**Density of states near the Fermi level and volume per atom for crystals that contain beryllium**

The table below lists 19 crystals that contain beryllium with their density of states near the Fermi level and volume per atom. All values were calculated with PBE in VASP 6.6.1.

```
crystal               DOS within 0.2 eV of the Fermi level (states/eV per atom)  volume per atom (Å³)
BePbAs2 (R3m)                                                              0.13                24.169
Be3TlBi2P (P-6m2)                                                          0.36                22.495
BeCdTeSe (R3m)                                                             0.30                21.402
BePbS2 (P4/mmm)                                                            0.19                21.006
Be3GaBi2P (P-6m2)                                                          0.26                20.449
Be3Cd2TeS4 (R3m)                                                           0.09                20.269
Be4CdTeS4 (R3m)                                                            0.12                18.191
Be3InAs2P (P-6m2)                                                          0.29                17.348
Be2Sn (antifluorite)                                                       0.17                16.366
Be4InAu3 (R3)                                                              0.23                13.786
Be2Ge (antifluorite)                                                       0.10                13.040
Zn2BeHg2O5 (C2/m)                                                          0.16                13.015
Be2Si (antifluorite)                                                       0.14                12.299
Be2GeC (P6_3/mmc)                                                          0.25                11.183
HfBe5 (P6/mmm)                                                             0.23                10.159
BeSiN2 (P-6m2)                                                             0.11                 9.670
Be4AlCu (F-43m)                                                            0.14                 9.613
Be3CuO4 (Amm2)                                                             0.31                 8.482
Be2B (antifluorite)                                                        0.25                 7.956
```

The density of states near the Fermi level ranges from 0.09 states/eV per atom for Be3Cd2TeS4 up to 0.36 states/eV per atom for Be3TlBi2P. We do not see any clear link between volume per atom and density of states near the Fermi level for these crystals. Compare Be3GaBi2P and Be3Cd2TeS4. Their volume per atom is close (20.449 Å³ versus 20.269 Å³), while their density of states near the Fermi level is not (0.26 states/eV per atom versus 0.09 states/eV per atom). Averaged over the 3 crystals that contain phosphorus, the density of states near the Fermi level is 0.30 states/eV per atom, compared with 0.18 states/eV per atom for the rest. Do not expect a monotonic group trend in density of states near the Fermi level here. The series is Be2Si 0.14 states/eV per atom, Be2Ge 0.10 states/eV per atom, Be2Sn 0.17 states/eV per atom.